Crystals of space group P4/mmm: volume per atom and formation energy

This table covers 7 crystals of space group P4/mmm. Their volume per atom and formation energy were calculated in VASP at the optB86b-vdW level. Unlike the other columns, the mean atomic mass follows directly from the formula.

\begin{tabular}{lrrr}
\hline
crystal & volume per atom (Å³) & mean atomic mass (u) & formation energy (eV/atom) \\
\hline
Al7Sn & 17.978 & 38 & 0.074 \\
TaCrC2 & 10.210 & 64 & -0.226 \\
TaMoC2 & 10.745 & 75 & -0.304 \\
Al5RhW2 & 14.925 & 76 & -0.108 \\
RbWAs2F & 21.509 & 88 & -0.510 \\
TaWC2 & 10.774 & 97 & -0.232 \\
MnFePt6 & 14.788 & 160 & -0.250 \\
\hline
\end{tabular}

For these crystals, knowing the volume per atom says little about the mean atomic mass. Down the group, the volume per atom rises at every step: TaCrC2 10.210 Å³, TaMoC2 10.745 Å³, TaWC2 10.774 Å³.

Taken as a group, the 3 crystals that contain tantalum have a mean volume per atom of 10.576 Å³, while the others have one of 17.300 Å³. Compare Al5RhW2 and MnFePt6. Their volumes per atom are close, 14.925 Å³ and 14.788 Å³, yet their mean atomic masses are 76 u and 160 u.